The density, volume per atom and formation energy given here for 14 crystals of three elements are computed values. They come from PET-OMAD-S+D3(BJ) calculations carried out with UPET. The mean atomic mass is derived from the formula of each crystal. It is not an output of the calculations.

| crystal | density (g/cm³) | volume per atom (Å³) | mean atomic mass (u) | formation energy (eV/atom) |
|---|---|---|---|---|
| Mg2SeS (P-4m2) | 2.82 | 23.52 | 39.9 | -1.329 |
| Al5BN6 (R32) | 3.42 | 9.29 | 19.1 | -1.316 |
| ScB7N8 (Amm2) | 2.50 | 9.65 | 14.5 | -1.045 |
| YInN2 (R-3m) | 7.38 | 13.04 | 57.9 | -1.004 |
| TiPtGe (half-Heusler) | 10.43 | 16.74 | 105.2 | -0.872 |
| ZnGa2S4 (I-42m) | 4.06 | 19.44 | 47.6 | -0.840 |
| HgAl2Se4 (I-4) | 5.62 | 24.07 | 81.5 | -0.612 |
| Cd3Se2S (Imm2) | 5.59 | 26.12 | 87.9 | -0.539 |
| ZnCd3Se4 (Amm2) | 5.79 | 25.78 | 89.8 | -0.497 |
| In8Se5S3 (Cm) | 5.55 | 26.34 | 88.1 | -0.486 |
| GaAlP2 (P-4m2) | 3.33 | 19.76 | 39.7 | -0.440 |
| Al2TeSe (R3m) | 4.17 | 25.93 | 65.1 | -0.376 |
| GaAl3As4 (P-43m) | 4.21 | 22.21 | 56.3 | -0.332 |
| Hg5Te3Se2 (I-4m2) | 8.24 | 31.12 | 154.4 | -0.070 |

Crystals with a higher mean atomic mass tend to have a higher density. The trend is not strict. In8Se5S3 and YInN2 run against this trend. In8Se5S3 has the higher mean atomic mass (88.1 u against 57.9 u). Yet its density is lower, at 5.55 g/cm³ against 7.38 g/cm³.

The heavier atoms of In8Se5S3 do not make it the denser crystal. Each atom takes up more room, with 26.34 Å³ against 13.04 Å³ for YInN2. This difference in volume fully accounts for the lower density of In8Se5S3. The tendency also fails for Mg2SeS compared with Al5BN6. The mean atomic mass is 39.9 u for Mg2SeS and 19.1 u for Al5BN6, so Mg2SeS has the higher mean atomic mass. The density is 2.82 g/cm³ for Mg2SeS and 3.42 g/cm³ for Al5BN6, so that of Mg2SeS is lower. Despite heavier atoms, Mg2SeS is less dense than Al5BN6. The larger volume per atom of Mg2SeS is the cause. It amounts to 23.52 Å³, against 9.29 Å³ for Al5BN6, and density is mean atomic mass over volume per atom.